Computed distance to the site's neighbours and change in volume per atom of point defects in crystals that contain tellurium

The values of distance to the site's neighbours and change in volume per atom in the table come from PET-OMAD-S calculations in UPET 0.3.1 on 7 point defects in crystals that contain tellurium.

| crystal | crystal structure | defect | mean distance to neighbours (Å) | change in volume (%) |
|---|---|---|---|---|
| CdHg3Te4 | P-43m | Li-doped, cell of 32 atoms | 2.700 | -1.23 |
| ZnSnTeSe | R3m | Bi-doped, cell of 28 atoms | 3.009 | 0.92 |
| ScTe | P6_3/mmc | 25% Zr | 2.914 | -0.16 |
| Cd4Te3Se | Pm | Al-doped, cell of 32 atoms | 2.565 | -0.67 |
| GaInTe2 | P4/mmm | 12.5% Pb | 3.083 | 1.19 |
| ReMoTe2S2 | Imm2 | 12.5% N | 2.000 | -0.76 |
| TaAu3Te2S2 | Cmm2 | 12.5% Bi, −0.8% biaxial strain in the (010) plane | 2.802 | -0.11 |

Where the change in volume per atom is larger, the distance to the site's neighbours is usually larger too. One exception involves Al-doped Cd4Te3Se and Li-doped CdHg3Te4. The change in volume per atom of Al-doped Cd4Te3Se is larger (-0.67 % against -1.23 %), but its distance to the site's neighbours is smaller (2.565 Å against 2.700 Å). The distance to the site's neighbours reaches its maximum for GaInTe2 with 12.5% Pb (3.083 Å) and its minimum for ReMoTe2S2 with 12.5% N (2.000 Å).